Films that contain tellurium and their calculated electron affinity and ionisation energy

The following table holds calculated values. It gives the electron affinity and ionisation energy for 15 films that contain tellurium. The calculations used HSE06@PBE in GPAW. The structures used here were not relaxed with the same method. Their relaxation had been done with PBEsol.

```
crystal             crystal structure                     film  electron affinity (eV)  ionisation energy (eV)
TeSe5(100)                         C2                   10.5 Å                    4.75                   6.067
Te8Se(100)                         C2                   11.1 Å                    3.99                   4.978
Ge4SnTe5(010)                      Cm                    8.4 Å                    3.81                   4.640
Pb2Bi2Te5(010)                     Cm                   12.7 Å                    3.75                   5.124
MgCd2Te3(010)                    Imm2                   20.6 Å                    3.70                   5.937
GaTlTe2(101)                   I4/mcm                    7.9 Å                    3.69                   5.022
NaInTeSe(100)                    C2/m                    8.0 Å                    3.66                   6.293
GeSn2Te2Se(11-20)                P3m1                    4.3 Å                    3.65                   4.865
Mg2Zn2TeSe3(11-20)                  –   8 Å, Te at the surface                    3.26                   6.545
ZnBe2CdTe3Se(010)                  Cm                   10.3 Å                    3.20                   5.921
Be3Te2S(110)                        –   12 Å, S at the surface                    3.17                   5.458
Zn2CdTe3(100)                   I-4m2                    4.4 Å                    2.88                   5.744
CaPbTeSe(11-20)                     –   9 Å, Se at the surface                    2.80                   4.867
BaCaTe2(110)                        –  10 Å, Ca at the surface                    2.67                   5.101
RbTlTe(010)                      Pnma                    5.1 Å                    1.22                   3.170
```

In this table, the ionisation energy and the electron affinity show no clear relation. Among these crystals, the electron affinity is largest for TeSe5(100) (4.75 eV). It is smallest for RbTlTe(010) (1.22 eV).